**Table of mean nearest-neighbour distance and surface energy for films that contain cobalt**

Using SevenNet, the mean nearest-neighbour distance and surface energy of 9 films that contain cobalt were calculated with SevenNet-0. The results are tabulated below.

```
crystal	crystal structure	film	mean nearest-neighbour distance (Å)	surface energy (J/m²)
LiCoAs(001)	P4/nmm	6.1 Å	2.479	0.3
ZnCoSO(11-20)	P3m1	5.2 Å	2.001	0.4
CoNiSi2(001)	P2_1	8.9 Å	2.301	0.9
CoGe(001)	P2_13	7.0 Å	2.353	1.0
CoNiSi4(001)	C2/m	6.4 Å	2.267	1.3
CoCu(10-10)	NiAs type	6.5 Å	2.452	1.7
Fe3CoNi2(010)	C2/m	3.6 Å	2.387	1.8
FeCo4(110)	I4/mmm	5.3 Å	2.448	2.4
FeCo(100)	Cmmm	8.5 Å	2.448	2.7
```

No clear relation between the surface energy and the mean nearest-neighbour distance is seen in this table. Of the listed crystals, LiCoAs(001) has the largest mean nearest-neighbour distance, at 2.479 Å, and ZnCoSO(11-20) the smallest, at 2.001 Å.